Calculated maximum atomic spin moment and band gap on the k-point mesh of crystals that contain potassium

We calculate the maximum atomic spin moment and band gap on the k-point mesh of 16 crystals that contain potassium with PBE+U, using VASP, and collect the results in the table below. Zero stands for any gap under 0.1 eV.

| crystal | max. spin moment of an atom (μB) | gap on the k-point mesh (eV) |
|---|---|---|
| KLiMn3O7 (Fmmm) | 3.2 | 0.81 |
| K2Hf4Cr2O13 (C2/m) | 2.1 | 1.01 |
| K3MnF7 (P4/mbm) | 3.0 | 1.83 |
| RbKMnF5 (C2/m) | 3.8 | 0.87 |
| KMnCu2F7 (C2/m) | 4.4 | 0.00 |
| K2MnSi3O9 (R3) | 3.1 | 1.82 |
| K2CaFeF7 (Imma) | 4.4 | 4.10 |
| K2Fe2As2O9 (P-1) | 4.2 | 3.11 |
| K3V2BiO8 (P-3m1) | 0.0 | 3.36 |
| KBaCrO3 (Cmce) | 3.0 | 0.90 |
| Rb2K4Ni2O5 (P4_2/mnm) | 1.6 | 1.98 |
| CsKCo2F8 (P4/nmm) | 3.2 | 2.29 |
| K4CaFe3F12 (R-3m) | 3.8 | 3.28 |
| K2ZrCo2O6 (C2/m) | 2.9 | 1.61 |
| KNa7Mn2O6 (C2/m) | 4.4 | 0.42 |
| KNa3Cr2F12 (P-4m2) | 2.0 | 1.80 |

Split the table into the 3 crystals that contain iron and the rest. The mean maximum atomic spin moment is 4.1 μB in the first group and 2.8 μB in the second. Knowing the maximum atomic spin moment of a crystal here tells you little about its band gap on the k-point mesh.